### Films that contain oxygen, calculated band gap and electron affinity

The 7 films that contain oxygen in the table come with their band gap and electron affinity. These are LDA results from GPAW 26.7.0 with local orbitals. The crystal structures were relaxed beforehand with PBE.

| crystal | crystal structure | film | band gap (eV) | electron affinity (eV) |
|---|---|---|---|---|
| SiO2(001) | P4_32_12 | 5.3 Å | 3.6 | 4.38 |
| HfO2(100) | P4_2/nmc | 5.4 Å | 2.5 | 2.74 |
| GeO2(0001) | P3_121 | 5.8 Å | 2.0 | 6.18 |
| Zn3S2O(10-10) | – | 10 Å, O at the surface | 1.5 | 4.57 |
| Ta2O5(010) | – | 13 Å, O at the surface | 0.8 | 5.19 |
| HfSiO4(110) | F-43m | 5.8 Å | 0.7 | 4.70 |
| ZnBe3O4(010) | Amm2 | 6.8 Å | 0.4 | 4.28 |

The band gap ranges from 0.4 eV for ZnBe3O4(010) to 3.6 eV for SiO2(001). Knowing the band gap tells little about the electron affinity here.